Using VASP, we computed the mean nearest-neighbour distance and formation energy of 11 crystals of space group C2/m at the BEEF-vdW level. The results are listed in the table. The mean atomic mass is included for reference and is fixed by the formula, independent of the calculations.

| crystal | mean nearest-neighbour distance (Å) | formation energy (eV/atom) | mean atomic mass (u) |
|---|---|---|---|
| Al4NiCu | 2.63 | -0.2126 | 38 |
| Ni2Pt2W | 2.62 | -0.1977 | 138 |
| Al4CoCu | 2.58 | -0.2144 | 38 |
| Zn2SeS | 2.55 | -0.4666 | 60 |
| MoP2 | 2.40 | -0.4633 | 53 |
| Y2Si2Se7 | 2.39 | -0.8875 | 72 |
| Y2Si2S7 | 2.23 | -1.2411 | 42 |
| ScAl2Ag3O6 | 2.01 | -2.1051 | 43 |
| NbGaO4 | 1.90 | -2.3778 | 38 |
| TiO2 | 1.87 | -3.0962 | 27 |
| Y2Si2O7 | 1.75 | -3.3155 | 31 |

A higher formation energy is, for most of the crystals, accompanied by a larger mean nearest-neighbour distance. Comparing Ni2Pt2W and Al4NiCu shows a deviation from this behaviour, since Ni2Pt2W combines a higher formation energy (-0.1977 eV/atom against -0.2126 eV/atom) with a mean nearest-neighbour distance that is smaller (2.62 Å against 2.63 Å).